TPSS calculations in VASP give the net spin moments per atom shown below for 7 crystals that contain copper. Structures were relaxed beforehand with PBE. Unlike the other columns, the mean atomic mass follows from the formula alone.

```json
[
  {"crystal": "MgCuO2", "structure": "Pm", "mean atomic mass (u)": 30, "net moment per atom (μB)": 0.2},
  {"crystal": "CuSnO3", "structure": "R-3", "mean atomic mass (u)": 46, "net moment per atom (μB)": 0.0},
  {"crystal": "Sr2CuWO6", "structure": "I4/m", "mean atomic mass (u)": 52, "net moment per atom (μB)": 0.1},
  {"crystal": "BaSrCuWO6", "structure": "I-4", "mean atomic mass (u)": 57, "net moment per atom (μB)": 0.1},
  {"crystal": "PrCuO2", "structure": "R-3m", "mean atomic mass (u)": 59, "net moment per atom (μB)": 0.5},
  {"crystal": "Co3Cu", "structure": "Cu3Au type", "mean atomic mass (u)": 60, "net moment per atom (μB)": 1.3},
  {"crystal": "CoCu3", "structure": "Cu3Au type", "mean atomic mass (u)": 62, "net moment per atom (μB)": 0.4}
]
```

Crystals whose mean atomic mass is higher tend to have a larger net spin moment per atom as well. An exception: Sr2CuWO6 has the higher mean atomic mass (52 u against 30 u for MgCuO2) but a smaller net spin moment per atom (0.1 μB against 0.2 μB). The largest net spin moment per atom belongs to Co3Cu (1.3 μB), the smallest to CuSnO3 (0.0 μB).